# Crystals of space group Pnma that contain silicon: formation energy and lattice parameter c

The table below lists formation energy and lattice parameter c for 8 crystals of space group Pnma that contain silicon. All values were calculated at the LDA level with Quantum ESPRESSO 7.5.

```
crystal  formation energy (eV/atom)  c (Å)
TiSi                        -0.8642  4.921
MgSiO3                      -3.0842  4.743
PdSi                        -0.6285  6.027
MnCoSi                      -0.4360  6.670
NiSi                        -0.5962  5.462
ZrSi                        -1.0272  5.242
CoSi                        -0.6419  5.893
IrSi                        -0.7272  6.240
```

There is a tendency for the lattice parameter c to be larger in crystals whose formation energy is higher, with some exceptions. The tendency does not hold for NiSi compared with IrSi. With a higher formation energy (-0.5962 eV/atom, against -0.7272 eV/atom for IrSi), NiSi has a smaller lattice parameter c, 5.462 Å against 6.240 Å.